Comparing mean nearest-neighbour distance, ionisation energy and minimum direct gap across films with (100) faces

For 10 films with (100) faces, we compute the mean nearest-neighbour distance, ionisation energy and minimum direct gap with r2SCAN, using VASP 6.6.1, and collect the results in the table below.

| crystal | crystal structure | film | mean nearest-neighbour distance (Å) | ionisation energy (eV) | minimum direct gap (eV) |
|---|---|---|---|---|---|
| Li2CN2(100) | I4/mmm | 7.3 Å | 1.535 | 5.110 | 4.1 |
| Zn3TeSeS(100) | Imm2 | 4.0 Å | 2.345 | 5.454 | 2.4 |
| Mg5Te3Se2(100) | C2/m | 4.6 Å | 2.706 | 5.583 | 2.2 |
| Cd3Se2S(100) | I-4m2 | 8.6 Å | 2.555 | 6.041 | 1.8 |
| ZrSe2(100) | Pca2_1 | 13.3 Å | 2.604 | 4.345 | 1.3 |
| HfGeO4(100) | Cmmm | 9.7 Å | 1.899 | 8.044 | 1.3 |
| Cd2TeSe(100) | P4/nmm | 4.2 Å | 2.687 | 4.957 | 1.0 |
| Mg4HgTe5(100) | I-4 | 15.3 Å | 2.734 | 5.813 | 1.0 |
| Al2InSb3(100) | Imm2 | 6.7 Å | 2.693 | 5.045 | 0.8 |
| NaZnSb(100) | P4/nmm | 8.8 Å | 2.820 | 3.548 | 0.5 |

Of all the crystals here, NaZnSb(100) shows the largest mean nearest-neighbour distance, at 2.820 Å, while Li2CN2(100) shows the smallest mean nearest-neighbour distance, at 1.535 Å. The minimum direct gap and the mean nearest-neighbour distance mostly move in opposite directions: a larger minimum direct gap usually comes with a smaller mean nearest-neighbour distance. Mg5Te3Se2(100) does not follow this trend. Its minimum direct gap is larger than that of ZrSe2(100) (2.2 eV against 1.3 eV), but its mean nearest-neighbour distance is larger (2.706 Å against 2.604 Å).